Results for point defects in crystals that contain tellurium: distance to the site's neighbours and maximum gap near the Fermi level

This table gives the distance to the site's neighbours and maximum gap near the Fermi level of 8 point defects in crystals that contain tellurium as calculated with PBE in the unnamed plane-wave code.

```
crystal	crystal structure	defect	mean distance to neighbours (Å)	max. gap near the Fermi level (eV)
MgMnTe2	P-4m2	Ga-doped, cell of 32 atoms	2.809	1.034
Rb2NiTe2	Immm	P-doped, cell of 35 atoms	2.220	0.274
CdHg2Te3	C2	Mg-doped, cell of 24 atoms	2.808	0.679
ZnHg2Te3	C2	Cd-doped, cell of 24 atoms	2.806	0.599
Sb2Te2Se	–	Bi-doped, sheet, cell of 35 atoms	3.134	0.305
Zn2TeSe	P-4m2	S-doped, cell of 32 atoms	2.400	0.892
InGeBiTe4	–	Pb-doped, sheet, cell of 28 atoms	3.247	0.450
Sb2Te3	–	8.33% P, sheet	2.654	0.744
```

The largest distance to the site's neighbours in this set belongs to Pb-doped InGeBiTe4 (3.247 Å) and the smallest to P-doped Rb2NiTe2 (2.220 Å). Between the distance to the site's neighbours and the maximum gap near the Fermi level, no consistent trend can be seen here. Close agreement in distance to the site's neighbours between Ga-doped MgMnTe2 and Mg-doped CdHg2Te3, at 2.809 Å and 2.808 Å, is not matched in maximum gap near the Fermi level, which comes to 1.034 eV and 0.679 eV respectively.